# Calculated minimum optical phonon frequency, elastic constant C33, bulk modulus and elastic constant C44 for crystals of three elements

Calculations with r2SCAN+D3(BJ)-ATM in the unnamed plane-wave code provide the minimum optical phonon frequency, elastic constant C33, bulk modulus and elastic constant C44 of 8 crystals of three elements, which are given in the table below.

```
crystal  structure  min. optical phonon at Γ (cm⁻¹)  C33 (GPa)  bulk modulus (GPa)  C44 (GPa)
TaNbN2       P-6m2                              151        690               352.3     224.48
TiSiO4     P-42_1m                               62        608               270.3     170.00
Al2PN          R3m                              161        305               124.5      57.65
TiAl2Ag     P4/mmm                              101        142               120.6      86.69
Al2SbAs       P3m1                               39        134                65.5      33.12
ZnCdSe2      P-4m2                               53         80                59.9      28.67
In2SbP       P-4m2                               49         81                55.9      33.47
Au2BrF      I4_1md                               48         57                25.2       4.10
```

The highest minimum optical phonon frequency is found for Al2PN and the lowest for Al2SbAs. As the bulk modulus increases, the minimum optical phonon frequency mostly increases too. Al2SbAs and In2SbP form an exception: with bulk modulus values of 65.5 GPa and 55.9 GPa, the minimum optical phonon frequency of Al2SbAs (39 cm⁻¹) is lower than that of In2SbP (49 cm⁻¹).